# Crystals that contain lead: formation energy and mean nearest-neighbour distance

We report the formation energy and mean nearest-neighbour distance of 12 crystals that contain lead. The values were obtained from r2SCAN calculations in VASP 6.6.1.

```
crystal,structure,formation energy (eV/atom),mean nearest-neighbour distance (Å)
CdPb3Te4,Imma,-0.469,3.098
Cs2Pb2Br5Cl,Fmm2,-1.646,3.068
Ge2PbS3,Immm,-0.280,2.705
PbSeS,P4/mbm,-0.405,2.527
CaPb3F8,Pm-3m,-2.993,2.448
Ti4ZnPbC2,P-6m2,-0.674,2.332
CsLaPb2O6,P4/mmm,-1.794,2.307
SrHf2PbO6,Fm-3m,-3.284,2.224
NbInPb2O6,P4/mmm,-1.968,2.157
Si3Ge2SnPb2C4,P1,0.612,2.061
Si4Ge3Pb2C3,Cm,0.425,2.046
Pb2As2O7,Fd-3m,-1.121,2.017
```

For these crystals, knowing the formation energy says little about the mean nearest-neighbour distance. CdPb3Te4 shows the largest mean nearest-neighbour distance, 3.098 Å. At the other end, Pb2As2O7 has the smallest mean nearest-neighbour distance, 2.017 Å.

These calculations do not establish that every crystal considered here can be made. Some are known only on paper.